**The Debye temperature, elastic constant C13 and Poisson's ratio of elemental crystals**

This table gives calculated values of the Debye temperature, elastic constant C13 and Poisson's ratio for 10 elemental crystals. The calculations were carried out with LDA in VASP.

| crystal | elastic Debye temperature (K) | C13 (GPa) | Poisson's ratio |
|---|---|---|---|
| Ru (hcp) | 581.5 | 213.29 | 0.25 |
| Ti (P6/mmm) | 459.2 | 66.56 | 0.29 |
| Hf (P6/mmm) | 253.7 | 58.45 | 0.28 |
| Al (hcp) | 375.4 | 57.49 | 0.37 |
| Zr (P6/mmm) | 297.8 | 56.04 | 0.32 |
| Se (P3_221) | 245.0 | 36.96 | 0.23 |
| Se (P3_121) | 243.7 | 36.88 | 0.23 |
| Ge (I4/mmm) | 314.5 | 36.56 | 0.26 |
| Y (hcp) | 242.4 | 28.44 | 0.26 |
| S (P3_221) | 253.2 | 21.70 | 0.29 |

The elastic constant C13 ranges from 21.70 GPa for S to 213.29 GPa for Ru. A higher elastic constant C13 usually goes together with a higher Debye temperature in this table. A case that does not fit is that of Hf and Ge. The elastic constant C13 is 58.45 GPa for Hf and 36.56 GPa for Ge, and the Debye temperature is 253.7 K and 314.5 K, so the crystal with the higher elastic constant C13 here has the lower Debye temperature. Another case that runs against the tendency involves Se (P3_121) and S. The elastic constant C13 is higher for Se (P3_121), at 36.88 GPa, than for S, at 21.70 GPa, whereas the Debye temperature is lower for Se (P3_121) (243.7 K) than for S (253.2 K).